This data set lists the minimum direct gap, effective hole mass and effective electron mass of 12 crystals of three elements, all calculated with r2SCAN+rVV10 in VASP. Structural relaxation was done in a separate, earlier step with r2SCAN, and the values here were computed on the resulting structures.

```
crystal   structure  minimum direct gap (eV)  hole mass (mₑ)  electron mass (mₑ)
ScInN2         P3m1                    1.141             0.6                0.22
WPbO4         P2_13                    4.833             4.2                2.99
Al2CO         I-42d                    2.712             1.3                0.37
NaInS2        I-42d                    2.486             0.7                0.29
HfSn3O8       I-42m                    2.632             1.6                0.25
Sc5Al3N8       R-3m                    1.940             0.4                0.36
InCdBr3        Pnma                    2.551             2.5                0.70
YAl4N5       I4/mmm                    1.149             0.3                0.25
Ga3In2P5        R3m                    1.178             0.2                0.15
GeSn3O8        Pmmm                    1.518             1.6                0.21
LuAlO3     P6_3/mmc                    4.498             1.2                0.38
Al2InN3      Cmc2_1                    1.945             0.8                0.26
```

The effective electron mass ranges from 0.15 mₑ for Ga3In2P5 up to 2.99 mₑ for WPbO4. The minimum direct gaps and effective electron masses in the table broadly rise together, so that a crystal with a larger minimum direct gap usually also has a larger effective electron mass. Set against Sc5Al3N8, HfSn3O8 breaks the pattern: with 2.632 eV its minimum direct gap is larger than the 1.940 eV of Sc5Al3N8, but with 0.25 mₑ its effective electron mass is smaller than the 0.36 mₑ of Sc5Al3N8.